This file covers 15 crystals that contain cadmium. Their band gap and volume per atom are results of calculations with HSE06 in the unnamed plane-wave code, not measured values. Unlike the other columns, the mean atomic mass is obtained from the formula alone.

\begin{tabular}{lrrrr}
\hline
crystal & structure & band gap (eV) & volume per atom (Å³) & mean atomic mass (u) \\
\hline
CdCu2SnTe4 & Aem2 & 0.00 & 30.7 & 109 \\
MgCdS2 & P-4m2 & 3.14 & 24.0 & 50 \\
MgCd5Te6 & Pm & 1.77 & 35.1 & 113 \\
Al2GaCd3Bi3Te3 & Cm & 0.19 & 33.6 & 123 \\
CdSe & R3m & 1.51 & 29.0 & 96 \\
MgCdTe2 & P-3m1 & 0.61 & 27.3 & 98 \\
CdGeAs2 & I-42d & 0.45 & 25.3 & 84 \\
Mg4Cd5HgTe10 & C222 & 1.91 & 34.7 & 107 \\
CdAu2GeTe4 & I-42m & 0.00 & 31.6 & 136 \\
GaCdCuS3 & Cc & 1.52 & 21.0 & 57 \\
AlCd2AuSe4 & I-42m & 1.20 & 26.6 & 96 \\
MgCdSe2 & P-3m1 & 1.62 & 21.9 & 74 \\
CdTe & wurtzite & 1.54 & 35.4 & 120 \\
CdCuAgGeTe4 & I-4 & 0.62 & 30.6 & 108 \\
MgCdS2 & P-3m1 & 2.48 & 19.1 & 50 \\
\hline
\end{tabular}

The volume per atom ranges from 19.1 Å³ for MgCdS2 (P-3m1) to 35.4 Å³ for CdTe. In general, a larger volume per atom is accompanied by a higher mean atomic mass, with some exceptions.

MgCd5Te6 and CdAu2GeTe4 run against the tendency: with a volume per atom of 35.1 Å³ against 31.6 Å³, MgCd5Te6 has the larger volume per atom, whereas its mean atomic mass, 113 u against 136 u, is lower. The series MgCdS2 (P-3m1) 19.1 Å³, MgCdSe2 21.9 Å³, MgCdTe2 27.3 Å³ shows the volume per atom increasing with each substitution further down the group.